This table gives calculated values of Debye temperature, maximum zone-centre phonon frequency without LO shift and longitudinal speed of sound for 7 crystals that contain molybdenum. The calculations were done with PET-OMat-S+D3(BJ) in UPET. The mean atomic mass is included for comparison. It follows from the formula rather than from the calculations. It is worth remembering that not all of these crystals need to be makeable, and calculations of this kind cannot tell us which are. Some exist only on paper.

| crystal | structure | mean atomic mass (u) | elastic Debye temperature (K) | max. phonon at Γ, no LO shift (cm⁻¹) | longitudinal speed of sound (km/s) |
|---|---|---|---|---|---|
| BeMoO4 | F-43m | 28 | 425 | 998.99 | 7.04 |
| WMoSi4 | P2 | 65 | 588 | 447.34 | 7.13 |
| V2WMoO10 | P-4 | 39 | 362 | 963.85 | 3.78 |
| CdMoSiO6 | P312 | 37 | 486 | 760.85 | 6.29 |
| WMo2Si6 | C222 | 60 | 615 | 436.97 | 7.41 |
| NaLaMgMoO6 | F-43m | 38 | 423 | 851.56 | 6.22 |
| Al6MoO12 | R-3 | 24 | 814 | 831.86 | 9.33 |

Broadly speaking, where the Debye temperature is higher, the longitudinal speed of sound is higher as well. Compared with BeMoO4, CdMoSiO6 has the higher Debye temperature (486 K against 425 K), yet its longitudinal speed of sound of 6.29 km/s is lower than the 7.04 km/s of BeMoO4.